## Table of elastic constants C12, crystals that contain yttrium

Calculated values of elastic constants C12 follow for 17 crystals that contain yttrium. Method: PET-OMat-S. Program: UPET. Mean atomic mass is included for reference. It is derived from the formula alone.

\begin{tabular}{lrrr}
\hline
crystal & structure & C12 (GPa) & mean atomic mass (u) \\
\hline
Y2AgAuSb4 & P-4m2 & 56.0 & 121.2 \\
YHfFe4 & F-43m & 60.3 & 81.8 \\
Y2CdPdSn4 & P4/mmm & 64.5 & 108.9 \\
Y2ZnSnS6 & P-6m2 & 65.9 & 55.4 \\
Y2MgP2Br2 & R3m & 35.7 & 60.6 \\
Y4MgScRu2 & R-3m & 61.1 & 78.4 \\
YSc2In2N5 & I4mm & 59.5 & 47.8 \\
YScGe & I4/mmm & 41.1 & 68.8 \\
YNbCS & R3m & 72.9 & 56.5 \\
Y2CdSe4 & spinel & 42.8 & 86.6 \\
YSc2AlN4 & I4/mmm & 86.7 & 32.7 \\
YScAl2N4 & R3m & 126.0 & 30.5 \\
YScAlN3 & P3m1 & 127.4 & 33.8 \\
Y3InN4 & P4/mmm & 58.9 & 54.7 \\
YSc2N3 & I4/mmm & 73.5 & 36.8 \\
YInAg & I4mm & 48.6 & 103.9 \\
YSc4N5 & R-3m & 94.5 & 33.9 \\
\hline
\end{tabular}

The elastic constant C12 ranges from 35.7 GPa for Y2MgP2Br2 to 127.4 GPa for YScAlN3. In most cases, a higher elastic constant C12 goes with a lower mean atomic mass. An exception: Y2CdPdSn4 has a higher elastic constant C12 than Y2MgP2Br2 (64.5 GPa, 35.7 GPa), but a higher mean atomic mass (108.9 u, 60.6 u). Grouped by whether they contain aluminium: mean elastic constant C12 is 113.4 GPa for the 3 that do and 59.7 GPa for those that do not.